### Calculated mean nearest-neighbour distance and surface energy for films with (0001) faces

UPET 0.3.1 was used with PET-OMat-S for all entries. The table holds mean nearest-neighbour distance and surface energy. It covers 10 films with (0001) faces.

```
crystal       crystal structure    film  mean nearest-neighbour distance (Å)  surface energy (J/m²)
SiO2(0001)               P3_221  11.0 Å                                 1.60                    2.2
Rh(0001)                    hcp   8.8 Å                                 2.66                    2.0
Ge(0001)                    hcp  12.5 Å                                 2.90                    0.4
MgCd3(0001)            P6_3/mmc   7.6 Å                                 3.10                    0.4
Ag3As(0001)            P6_3/mmc   4.8 Å                                 2.89                    0.5
Pb(0001)                    hcp  17.9 Å                                 3.48                    0.2
Os(0001)                    hcp  13.0 Å                                 2.66                    2.7
V3S4(0001)               P6_3/m   6.4 Å                                 2.26                    0.8
MnNiO3(0001)                R-3  13.7 Å                                 1.93                    0.9
MnCo2(0001)           CdI2 type  11.8 Å                                 2.40                    2.2
```

A larger mean nearest-neighbour distance mostly goes with a lower surface energy. The link is not strict. An exception is Os(0001) compared with MnNiO3(0001). Its mean nearest-neighbour distance is larger: 2.66 Å versus 1.93 Å. Its surface energy is higher: 2.7 J/m² versus 0.9 J/m². Rh(0001) and V3S4(0001) break the tendency too. Rh(0001) has the larger mean nearest-neighbour distance, with 2.66 Å against 2.26 Å. Yet its surface energy is higher. It is 2.0 J/m², against 0.8 J/m² for V3S4(0001). Pb(0001) has the largest mean nearest-neighbour distance in the table, at 3.48 Å. SiO2(0001) has the smallest, at 1.60 Å.